The table below lists Debye temperature, estimated Vickers hardness and mean nearest-neighbour distance for 7 crystals of space group P3m1, all calculated at the PET-OMat-S level with UPET.

```
crystal,elastic Debye temperature (K),estimated Vickers hardness (GPa),mean nearest-neighbour distance (Å)
Ga3InSb4,217,3.46,2.72
In2AsP,257,4.16,2.61
GaIn2As2P,266,4.33,2.53
SiGe3Sn2,280,4.82,2.55
Ga3InAs4,283,4.87,2.52
Ga3InP4,370,6.27,2.41
Si5Ge7,417,7.74,2.42
```

For estimated Vickers hardness, the range runs from 3.46 GPa for Ga3InSb4 up to 7.74 GPa for Si5Ge7. Sorted by estimated Vickers hardness, the crystals fall in exactly the same order as sorted by Debye temperature.